### Bulk modulus and formation energy of crystals of space group P6_3mc

Each row gives one of 13 crystals of space group P6_3mc, with the bulk modulus and formation energy calculated with PET-MAD-S 1.6 in UPET.

| crystal | bulk modulus (GPa) | formation energy (eV/atom) |
|---|---|---|
| K6HgTe4 | 15.1 | −1.13 |
| RbSnAs | 26.2 | −0.49 |
| NaZnP | 40.6 | −0.50 |
| ZnTlGe | 42.5 | 0.18 |
| BeAgSb | 55.5 | 0.19 |
| ZnHgS2 | 62.8 | −0.59 |
| LuCdGe | 75.9 | −0.39 |
| LuPdGe | 106.3 | −0.96 |
| ScAuC | 106.7 | 0.02 |
| ZrHfRe4 | 159.2 | −0.42 |
| ZrSi2C3 | 173.5 | −0.11 |
| Ti2TaSiC2 | 185.2 | −0.89 |
| VSiC2 | 218.2 | −0.06 |

The formation energy ranges from −1.13 eV/atom for K6HgTe4 to 0.19 eV/atom for BeAgSb. Across these crystals, the formation energy gives no clear guide to the bulk modulus.